Lattice parameter a, band gap and minimum optical phonon frequency of crystals of space group I-42d from calculation

Calculated lattice parameter a, band gap and minimum optical phonon frequency of 7 crystals of space group I-42d are collected in the table. All values were obtained with HSE06 in the unnamed plane-wave code.

```
crystal,a (Å),band gap (eV),min. optical phonon at Γ (cm⁻¹)
SiSnAs2,6.8318,0.0,40.22
SnSe2,6.2407,2.3,41.85
MgSiAs2,5.9204,1.8,84.03
CdSiAs2,5.9181,1.4,52.57
CdGeP2,5.7622,1.7,66.90
GeS2,5.7317,3.8,97.55
CuBSe2,5.3243,2.4,74.60
```

Crystals with a higher minimum optical phonon frequency tend to have a larger band gap as well. Compared with SnSe2, CdGeP2 has a higher minimum optical phonon frequency (66.90 cm⁻¹ against 41.85 cm⁻¹) but a smaller band gap (1.7 eV against 2.3 eV), contrary to the trend. The minimum optical phonon frequency spans from 40.22 cm⁻¹ for SiSnAs2 to 97.55 cm⁻¹ for GeS2.